### Crystals that contain zirconium: formation energy and Poisson's ratio

We calculated the formation energy and Poisson's ratio of 14 crystals that contain zirconium. The method was r2SCAN, and the program was VASP.

```json
[
  {"crystal": "Ba2ZrTiO6", "structure": "P4mm", "formation energy (eV/atom)": -3.5148, "Poisson's ratio": 0.2353},
  {"crystal": "ZrHfCN", "structure": "P4/mmm", "formation energy (eV/atom)": -1.6291, "Poisson's ratio": 0.1961},
  {"crystal": "BaZrO3", "structure": "cubic perovskite", "formation energy (eV/atom)": -3.6524, "Poisson's ratio": 0.2431},
  {"crystal": "ZrSi", "structure": "rock salt", "formation energy (eV/atom)": -0.7536, "Poisson's ratio": 0.3117},
  {"crystal": "ZrTaC2", "structure": "P4/mmm", "formation energy (eV/atom)": -0.9016, "Poisson's ratio": 0.2022},
  {"crystal": "ZrAl2B6", "structure": "R-3m", "formation energy (eV/atom)": -0.2842, "Poisson's ratio": 0.2390},
  {"crystal": "ZrSiS4", "structure": "I4_1/amd", "formation energy (eV/atom)": -1.1947, "Poisson's ratio": 0.2856},
  {"crystal": "Zr2SiN4", "structure": "spinel", "formation energy (eV/atom)": -1.3738, "Poisson's ratio": 0.2528},
  {"crystal": "ZrHfSi4", "structure": "P-1", "formation energy (eV/atom)": -0.6083, "Poisson's ratio": 0.2018},
  {"crystal": "Zr3TaC4", "structure": "Pm-3m", "formation energy (eV/atom)": -1.0012, "Poisson's ratio": 0.2007},
  {"crystal": "Zr2HfAlN", "structure": "Cmcm", "formation energy (eV/atom)": -1.1079, "Poisson's ratio": 0.2315},
  {"crystal": "ZrMo2", "structure": "cubic Laves", "formation energy (eV/atom)": -0.1400, "Poisson's ratio": 0.3618},
  {"crystal": "ZrMoSi", "structure": "Pnma", "formation energy (eV/atom)": -0.7656, "Poisson's ratio": 0.2599},
  {"crystal": "ZrNbC2", "structure": "P-3m1", "formation energy (eV/atom)": -0.8858, "Poisson's ratio": 0.2026}
]
```

Knowing the formation energy of a crystal in this table does not help predict its Poisson's ratio. Averaged over the 4 crystals that contain carbon, the Poisson's ratio is 0.2004. Averaged over the rest, it is 0.2622. Of all crystals listed, ZrMo2 has the highest Poisson's ratio (0.3618). ZrHfCN has the lowest Poisson's ratio (0.1961).